### Band gaps of crystals with the cubic perovskite structure

Below are band gaps of 13 crystals with the cubic perovskite structure. None of the values is measured. They were computed in FLEUR with WC. All crystal structures come from an earlier relaxation with PBEsol. The mean atomic mass column needs no calculation. The formula alone fixes it.

| crystal | mean atomic mass (u) | band gap (eV) |
|---|---|---|
| NaMnF3 | 27 | 1.1 |
| BaLiH3 | 29 | 2.2 |
| KFeF3 | 30 | 0.0 |
| SrCuH3 | 31 | 0.0 |
| GeSnO3 | 48 | 1.7 |
| NaCdCl3 | 48 | 1.7 |
| KTaO3 | 54 | 2.1 |
| CuPbH3 | 55 | 0.0 |
| BaZrO3 | 55 | 3.2 |
| CsSnF3 | 62 | 1.4 |
| RbGeBr3 | 80 | 0.2 |
| CsPbBr3 | 116 | 1.4 |
| CsPbI3 | 144 | 1.2 |

- KTaO3 and CuPbH3 match closely in mean atomic mass (54 u, 55 u). They part clearly in band gap (2.1 eV, 0.0 eV).
- In this set, the band gap does not follow the mean atomic mass in any clear way.
- A mean band gap of 2.3 eV holds for the 3 crystals that contain oxygen. The remaining ones average 0.9 eV.